### Table of substitution energy and distance to the site's neighbours for bismuth-doped crystals that contain sulfur

The table covers 9 bismuth-doped crystals that contain sulfur. For each one it lists the substitution energy and distance to the site's neighbours, as calculated in MACE 0.3.16 with MACE-MPA-0.

\begin{tabular}{lrrrr}
\hline
crystal & crystal structure & defect & substitution energy (eV) & mean distance to neighbours (Å) \\
\hline
Al2CdS4 & spinel & Bi-doped, cell of 28 atoms & 2.1 & 2.643 \\
Lu2CdS4 & spinel & Bi-doped, cell of 28 atoms & 1.5 & 2.693 \\
HfSn3S8 & R-3m & Bi-doped, cell of 24 atoms & 0.9 & 2.773 \\
Cd4Se3S & P3m1 & Bi-doped, cell of 32 atoms & 2.0 & 2.821 \\
Sn4TeS7 & R3m & Bi-doped, cell of 24 atoms & 0.6 & 2.854 \\
SiSeS & – & Bi-doped, sheet, cell of 36 atoms & 1.4 & 2.856 \\
Sc2S3 & Fddd & Bi-doped, cell of 40 atoms & 3.4 & 2.953 \\
Sn4Se7S & – & Bi-doped, sheet, cell of 36 atoms & 1.3 & 3.011 \\
NbSeS & – & Bi-doped, sheet, cell of 36 atoms & 1.3 & 3.059 \\
\hline
\end{tabular}

In this table there is no clear relation between substitution energy and distance to the site's neighbours.

The defects are neutral, and their energies are for atoms exchanged with the pure elements.